## Band gap on the k-point mesh and net spin moment per atom across a set of crystals of three elements

We calculated the band gap on the k-point mesh and net spin moment per atom of 13 crystals of three elements with r2SCAN, running the calculations in VASP 6.6.1. The table gathers the results. The geometry of each crystal comes from an earlier relaxation with PBE+U, a separate method. Gaps under 0.1 eV are given as zero. The mean atomic mass was not calculated in the usual sense. You can get it from the formula alone.

| crystal | structure | mean atomic mass (u) | gap on the k-point mesh (eV) | net moment per atom (μB) |
|---|---|---|---|---|
| Co4SiO7 | P6_3 | 31.32 | 0.00 | 0.8 |
| MnAg3O3 | P4_2/mnm | 60.94 | 0.00 | 0.5 |
| MgNi4O5 | P4/mmm | 33.91 | 0.91 | 0.2 |
| Tl2NiO4 | Pnma | 75.92 | 0.00 | 0.0 |
| Li2V4O11 | C2/m | 23.16 | 1.40 | 0.0 |
| CsV3F10 | Pmma | 33.98 | 0.79 | 0.0 |
| NaFe3F10 | I-42m | 27.18 | 2.75 | 0.0 |
| Nb2Mn2O7 | Fd-3m | 37.06 | 1.84 | 0.0 |
| MnFeF4 | P-4m2 | 31.13 | 0.86 | 0.0 |
| MnReO4 | P2/c | 50.86 | 0.00 | 0.0 |
| CaV2O5 | Pmmn | 27.74 | 1.10 | 0.0 |
| Nb2Fe2O7 | Ima2 | 37.23 | 0.81 | 0.0 |
| Cr2Pb3O7 | Cmc2_1 | 69.80 | 0.40 | 0.0 |

Splitting the table helps here. Crystals that contain iron, 3 in all, average 1.47 eV in band gap on the k-point mesh, and the rest average 0.64 eV. There is a tendency here, though not a strict law. A higher mean atomic mass generally goes with a smaller band gap on the k-point mesh. The trend breaks for Nb2Mn2O7 and MnFeF4: Nb2Mn2O7 has a higher mean atomic mass (37.06 u, against 31.13 u for MnFeF4), but the band gap on the k-point mesh of Nb2Mn2O7 is larger, at 1.84 eV against 0.86 eV.